## Crystals that contain cadmium: elastic constant C11, effective hole mass, Debye temperature and elastic constant C44

What follows is a table of 6 crystals that contain cadmium. The elastic constant C11, effective hole mass, Debye temperature and elastic constant C44 given for each were calculated in VASP with r2SCAN.

```
crystal	structure	C11 (GPa)	hole mass (mₑ)	elastic Debye temperature (K)	C44 (GPa)
Cd4Te3Se	P-4m2	66.99	0.2	166	20.12
CdTe	wurtzite	59.23	0.3	158	11.40
MgCd2Te3	I-4m2	62.32	0.3	171	19.55
Y2CdSe4	spinel	75.94	0.4	217	25.71
CdPb2Te3	P-3m1	68.41	0.4	160	20.63
TiCdN2	I-42d	204.47	1.0	413	67.95
```

The largest effective hole mass in the table belongs to TiCdN2 (1.0 mₑ), the smallest to Cd4Te3Se (0.2 mₑ). A higher elastic constant C44 mostly goes together with a larger effective hole mass in this table, although some crystals depart from this. Cd4Te3Se is an exception: its elastic constant C44 is higher than that of CdTe (20.12 GPa against 11.40 GPa), yet its effective hole mass is smaller, 0.2 mₑ against 0.3 mₑ.